The following table gives calculated values for 16 crystals that contain lanthanum. The shear modulus, formation energy, elastic constant C44 and bulk modulus were computed with PET-OMat-S, and all runs were performed with UPET. The present calculations do not address whether all of these crystals can be made. Certain of them exist only on paper.

| crystal | structure | shear modulus (GPa) | formation energy (eV/atom) | C44 (GPa) | bulk modulus (GPa) |
|---|---|---|---|---|---|
| La2TaNbN4 | P-6m2 | 110 | -1.2384 | 121 | 204.84 |
| LaLuIr6B4 | P6/mmm | 114 | -0.6576 | 119 | 242.27 |
| LaTiGa4 | P6/mmm | 38 | -0.4492 | 68 | 76.18 |
| LaRh5 | P6/mmm | 59 | -0.3046 | 60 | 160.35 |
| LaCeCo2Si2 | P4mm | 51 | -0.6644 | 49 | 77.09 |
| LaGdPd4 | F-43m | 34 | -0.8040 | 42 | 111.75 |
| LaOs3Pb2 | P6/mmm | 38 | 0.5955 | 38 | 139.47 |
| La2Zn6Sn3 | P-62m | 29 | -0.3767 | 31 | 60.62 |
| LaYAu2Bi4 | P4mm | 18 | -0.5715 | 20 | 56.21 |
| LiLa2ZnIn2 | P-6m2 | 16 | -0.3965 | 19 | 39.73 |
| La3CoBr3 | Pm-3m | 24 | -1.2487 | 17 | 45.03 |
| LaNdCrGa6 | F-43m | 29 | -0.4936 | 17 | 67.90 |
| La2Ir2I | P6_3/mmc | 23 | -1.0490 | 16 | 57.16 |
| La2AlCo2As | P4mm | 24 | -0.5906 | 13 | 52.23 |
| La2CuPd | P4/mmm | 12 | -0.4341 | 10 | 58.22 |
| LaGdCo4 | F-43m | 8 | -0.0678 | 8 | 94.28 |

The values of shear modulus are bounded by those of LaLuIr6B4 and LaGdCo4, at 114 GPa and 8 GPa respectively. On the whole, elastic constant C44 and shear modulus move in the same direction across the table, although individual crystals depart from this. The comparison of LiLa2ZnIn2 with La2AlCo2As runs against this tendency. Although the elastic constant C44 of LiLa2ZnIn2 is higher, at 19 GPa compared with 13 GPa, its shear modulus of 16 GPa is lower than the 24 GPa of La2AlCo2As.